Densities of states near the Fermi level across crystals of space group P4/m

This brief covers 11 crystals of space group P4/m. Their densities of states near the Fermi level, as listed in the table, were calculated with PBEsol in the unnamed plane-wave code. The mean atomic mass requires no calculation beyond the formula and is given for reference.

```
crystal    mean atomic mass (u)  DOS within 0.2 eV of the Fermi level (states/eV per atom)
Ta2In3                    141.3                                                      0.565
CrReTe6                   125.5                                                      0.859
Ta2Ga3                    114.2                                                      0.476
CrReSe6                    89.0                                                      0.633
Ta2Al3                     88.6                                                      0.448
Ga3Mo2                     80.2                                                      0.596
NbAl4Ru5                   70.6                                                      0.568
CrReS6                     53.8                                                      0.449
LuYAl4C4                   42.0                                                      0.287
Li2NbBiO6                  41.2                                                      0.034
LuYB4C4                    35.5                                                      0.163
```

Crystals with a higher density of states near the Fermi level tend to have a higher mean atomic mass as well. CrReSe6 and Ta2In3 run against this tendency. The density of states near the Fermi level of CrReSe6 is higher (0.633 states/eV per atom against 0.565 states/eV per atom), yet its mean atomic mass is lower (89.0 u against 141.3 u). Of the crystals listed, 3 contain chromium. Their mean density of states near the Fermi level is 0.647 states/eV per atom, while that of the others is 0.392 states/eV per atom.

Calculations of this kind do not establish whether all of these crystals can be made, and some of them exist only on paper.